## Computed Debye temperature, elastic constant C44, Young's modulus and density for crystals that contain aluminium

Here I report calculated Debye temperature, elastic constant C44, Young's modulus and density for 8 crystals that contain aluminium. All values come from PET-OMAD-S calculations carried out in UPET 0.3.1.

| crystal | structure | elastic Debye temperature (K) | C44 (GPa) | Young's modulus (GPa) | density (g/cm³) |
|---|---|---|---|---|---|
| TiAl2 | fluorite | 274 | 17 | 38.94 | 2.909 |
| AlSb | NiAs type | 211 | 16 | 47.40 | 5.353 |
| Mg2AlCuSe4 | I-42m | 256 | 24 | 51.91 | 3.999 |
| AlCuTe2 | I-42d | 223 | 30 | 56.70 | 5.320 |
| AlCl3 | R-3c | 422 | 41 | 79.62 | 2.765 |
| LiAlGe | half-Heusler | 458 | 48 | 105.65 | 3.350 |
| AlIn3N4 | Pm-3m | 564 | 144 | 284.28 | 7.590 |
| Al2CS | R-3m | 852 | 84 | 284.90 | 3.390 |

AlIn3N4 shows the highest density in the table, 7.590 g/cm³, while AlCl3 shows the lowest, 2.765 g/cm³. I find no clear relation between the density and the Debye temperature in this set. LiAlGe and Al2CS have nearly the same density (3.350 g/cm³ and 3.390 g/cm³) but clearly different Debye temperatures (458 K and 852 K).